**Calculated mean nearest-neighbour distance, longitudinal speed of sound, elastic constant C12 and formation energy of crystals that contain germanium**

For a first look at crystals that contain germanium, the table shows the mean nearest-neighbour distance, longitudinal speed of sound, elastic constant C12 and formation energy of 7 of them, as calculated with PET-OMat-S in UPET.

| crystal | mean nearest-neighbour distance (Å) | longitudinal speed of sound (km/s) | C12 (GPa) | formation energy (eV/atom) |
|---|---|---|---|---|
| Ta3Co3RuGe (R3) | 2.55 | 4.381 | 179 | -0.08 |
| MgNi4Ge (P-6m2) | 2.40 | 5.150 | 147 | -0.17 |
| TiNiGe (half-Heusler) | 2.45 | 6.161 | 99 | -0.67 |
| NiGe2 (fluorite) | 2.48 | 4.408 | 84 | -0.17 |
| Si2Ge2Sn (R3m) | 2.47 | 5.134 | 32 | 0.10 |
| Si2Ge3Pb (P3m1) | 2.48 | 4.162 | 28 | 0.19 |
| SiGe2Pb3 (P3m1) | 2.75 | 3.275 | 25 | 0.32 |

The highest elastic constant C12 belongs to Ta3Co3RuGe (179 GPa), and the lowest to SiGe2Pb3 (25 GPa). There is a tendency here: a higher elastic constant C12 usually goes along with a lower formation energy. Here is one case that does not fit: the elastic constant C12 is 179 GPa for Ta3Co3RuGe and 99 GPa for TiNiGe, while the formation energy is -0.08 eV/atom for Ta3Co3RuGe and -0.67 eV/atom for TiNiGe, so Ta3Co3RuGe has the higher formation energy of the two. The 3 crystals that contain silicon have a mean elastic constant C12 of 28 GPa. For the others, the mean is 127 GPa.